Status of the elastic constant C33, elastic constant C11 and elastic constant C44 calculations for crystals that contain zinc

I have now computed elastic constant C33, elastic constant C11 and elastic constant C44 for 11 crystals that contain zinc with PBEsol, running Quantum ESPRESSO, and the results are collected in the following table. Unlike the other columns, the mean atomic mass needs no calculation beyond the formula.

| crystal | structure | C33 (GPa) | mean atomic mass (u) | C11 (GPa) | C44 (GPa) |
|---|---|---|---|---|---|
| ScZnAlO4 | R3m | 269.18 | 29 | 231.91 | 52.24 |
| ScZnInO4 | R3m | 224.23 | 41 | 247.39 | 52.07 |
| MgZnSn2O6 | R3 | 219.55 | 42 | 290.26 | 49.83 |
| ZnCd2F6 | P-3m1 | 148.68 | 45 | 133.45 | 49.90 |
| CaZn2P2 | P-3m1 | 130.62 | 47 | 162.83 | 38.30 |
| ZnAlAsS | R3m | 141.34 | 50 | 129.03 | 32.29 |
| MgZnSeS | R3m | 111.15 | 50 | 94.13 | 17.47 |
| ZnNi | P4/mmm | 200.93 | 62 | 274.01 | 124.89 |
| ZnAl2Se4 | I-4 | 65.43 | 62 | 62.91 | 36.48 |
| ZnBeTeSe | R3m | 127.23 | 70 | 114.60 | 29.97 |
| ZnCd3Te4 | P3m1 | 78.69 | 114 | 62.88 | 12.64 |

MgZnSn2O6 comes out with the highest elastic constant C11 in the table, 290.26 GPa, while the lowest elastic constant C11, 62.88 GPa, belongs to ZnCd3Te4. On the whole, a higher elastic constant C11 is mostly found in the crystals whose elastic constant C33 is higher. The trend does not hold for ScZnAlO4 and MgZnSn2O6. Although the elastic constant C33 of ScZnAlO4 is higher (269.18 GPa compared with 219.55 GPa), its elastic constant C11 of 231.91 GPa is lower than the 290.26 GPa of MgZnSn2O6. The 3 crystals that contain oxygen have a mean elastic constant C11 of 256.52 GPa, while the others average 129.23 GPa.